### Minimum direct gaps of crystals with the wurtzite structure

Minimum direct gaps, calculated with mBJ in VASP, for 11 crystals with the wurtzite structure. Values are below. Relaxation was done separately, with PBEsol. Mean atomic mass was taken from the chemical formula. No calculation involved.

```
crystal  mean atomic mass (u)  minimum direct gap (eV)
GaSb                    95.74                     0.75
ZnS                     48.72                     3.89
AlAs                    50.95                     2.45
ZnO                     40.69                     2.59
SiC                     20.05                     4.93
AlSb                    74.37                     1.56
MgSe                    51.64                     4.06
HgS                    116.33                     0.74
InN                     64.41                     0.84
InP                     72.90                     1.71
GeC                     42.32                     3.59
```

Trend: larger minimum direct gap, lower mean atomic mass. It holds for most rows, not all. MgSe and ZnO go against this. Minimum direct gap: 4.06 eV for MgSe, 2.59 eV for ZnO. Mean atomic mass: 51.64 u for MgSe, 40.69 u for ZnO. So MgSe has the larger minimum direct gap but the higher mean atomic mass. Minimum direct gap runs from 0.74 eV for HgS up to 4.93 eV for SiC.